For 11 crystals that contain cadmium, the table gives the density, mean nearest-neighbour distance and formation energy as calculated with PBEsol in VASP 6.6.1. The mean atomic mass is fixed by the formula and needs no calculation.

```
crystal         structure  density (g/cm³)  mean nearest-neighbour distance (Å)  mean atomic mass (u)  formation energy (eV/atom)
MgZn2CdO4            Amm2              5.1                                1.989                  41.4                     -1.6287
Ba2CdAs2           Cmc2_1              5.6                                2.939                 107.4                     -0.9352
Ga2CdSe4             Aem2              5.3                                2.433                  81.1                     -0.5689
Cd4TeSeS2              P1              5.4                                2.575                  90.0                     -0.5218
Zn2Cd2Hg2Se3S3         Pm              6.1                                2.471                  90.8                     -0.4696
Cd3HgTeS3              Cm              5.8                                2.564                  95.2                     -0.4269
K4CdP2               R-3m              2.2                                2.893                  47.2                     -0.3315
Cd4Hg2Te4SeS           C2              6.4                                2.694                 122.7                     -0.3229
ZrInCdNi2            Cmmm              8.7                                2.574                  87.2                     -0.2339
MgCdGe2As4            I-4              4.9                                2.487                  72.7                     -0.1415
Mn2ZnCdTe4             Cm              5.4                                2.680                  99.8                     -0.1319
```

A higher mean atomic mass largely goes together with a higher density, though not for every pair of crystals. Ba2CdAs2 departs from this trend: its mean atomic mass is higher than that of ZrInCdNi2 (107.4 u against 87.2 u), yet its density is lower (5.6 g/cm³ against 8.7 g/cm³). Density is the mean atomic mass over the volume per atom. For Ba2CdAs2, the volume per atom of 31.9 Å³, against 16.6 Å³ for ZrInCdNi2, outweighs the heavier atoms, so Ba2CdAs2 is the less dense crystal. ZrInCdNi2 has the highest density in the table (8.7 g/cm³), and K4CdP2 has the lowest density (2.2 g/cm³). Some of these crystals exist only on paper, and calculations of this kind do not tell whether the others can be made.